### Crystals of two elements: calculated volume per atom and band gap

This table reports calculated volume per atom and band gap for 8 crystals of two elements. The calculations used revPBE+D3(BJ) in the unnamed code.

| crystal | structure | volume per atom (Å³) | band gap (eV) |
|---|---|---|---|
| CdSe | zinc blende | 28.23 | 0.72 |
| SnO2 | rutile | 12.37 | 0.90 |
| CdS | zinc blende | 24.85 | 1.28 |
| BaS | rock salt | 32.14 | 2.30 |
| SnSe2 | P3m1 | 25.58 | 0.28 |
| Li2S | antifluorite | 13.87 | 3.42 |
| SiC | zinc blende | 10.17 | 1.35 |
| BAs | zinc blende | 13.32 | 1.18 |

The table reveals no consistent connection between band gap and volume per atom.